Below are the shear modulus and Debye temperature of 9 crystals of two elements. They were calculated with UPET, using PET-OMAD-S.

```json
[
  {"crystal": "ZrB (rock salt)", "shear modulus (GPa)": 81.23, "elastic Debye temperature (K)": 505},
  {"crystal": "InC (rock salt)", "shear modulus (GPa)": 81.95, "elastic Debye temperature (K)": 452},
  {"crystal": "MgSc (CsCl type)", "shear modulus (GPa)": 23.13, "elastic Debye temperature (K)": 354},
  {"crystal": "Ge11C (Cm)", "shear modulus (GPa)": 42.44, "elastic Debye temperature (K)": 337},
  {"crystal": "In2Ru (Fddd)", "shear modulus (GPa)": 46.47, "elastic Debye temperature (K)": 273},
  {"crystal": "Zr3Sn (Pm-3n)", "shear modulus (GPa)": 32.56, "elastic Debye temperature (K)": 249},
  {"crystal": "SrCl2 (fluorite)", "shear modulus (GPa)": 14.50, "elastic Debye temperature (K)": 236},
  {"crystal": "Li5Hg (P-6m2)", "shear modulus (GPa)": 5.50, "elastic Debye temperature (K)": 161},
  {"crystal": "Au2Se (Pn-3m)", "shear modulus (GPa)": 7.25, "elastic Debye temperature (K)": 98}
]
```

A higher Debye temperature generally went together with a higher shear modulus. Against this tendency, the shear modulus of MgSc (23.13 GPa) was lower than that of In2Ru (46.47 GPa), even though its Debye temperature was higher (354 K against 273 K). ZrB had the highest Debye temperature in the table (505 K), and Au2Se had the lowest Debye temperature (98 K).